Calculated ionisation energy, electron affinity and minimum direct gap of films with (001) faces

Calculations with PBE, run in CP2K, supplied the ionisation energy, electron affinity and minimum direct gap of the 10 films with (001) faces collected in the table below. All values refer to crystal structures that were relaxed beforehand with r2SCAN.

| crystal | crystal structure | film | ionisation energy (eV) | electron affinity (eV) | minimum direct gap (eV) |
|---|---|---|---|---|---|
| RbCl(001) | rock salt | 16.7 Å | 6.009 | 1.20 | 4.80 |
| NaBF4(001) | Cmcm | 3.4 Å | 9.079 | 1.55 | 7.81 |
| YN(001) | rock salt | 12.3 Å | 3.167 | 2.97 | 0.20 |
| Li2TiF6(001) | P4_2/mnm | 9.1 Å | 8.351 | 3.73 | 4.70 |
| Mg4Zn3O7(001) | C2/m | 13.4 Å | 5.534 | 3.75 | 2.43 |
| Ag4WO4(001) | I4/mmm | 9.7 Å | 5.297 | 3.83 | 1.47 |
| CsI3(001) | Pnma | 10.5 Å | 5.700 | 3.83 | 1.87 |
| HfO2(001) | Pnma | 9.8 Å | 7.733 | 3.89 | 3.94 |
| MgC2(001) | I4/mmm | 14.1 Å | 6.885 | 4.69 | 2.47 |
| SnO2(001) | Pbcn | 13.1 Å | 7.098 | 6.56 | 0.54 |

At one end of the range stands NaBF4(001), whose minimum direct gap of 7.81 eV is the largest here. At the other end is YN(001), with 0.20 eV. As a rule, crystals with a larger minimum direct gap here also have a higher ionisation energy, though the pattern is not without exceptions. Not every crystal follows suit. Although Mg4Zn3O7(001) exceeds SnO2(001) in minimum direct gap, with 2.43 eV against 0.54 eV, its ionisation energy of 5.534 eV is lower than that of SnO2(001), which is 7.098 eV.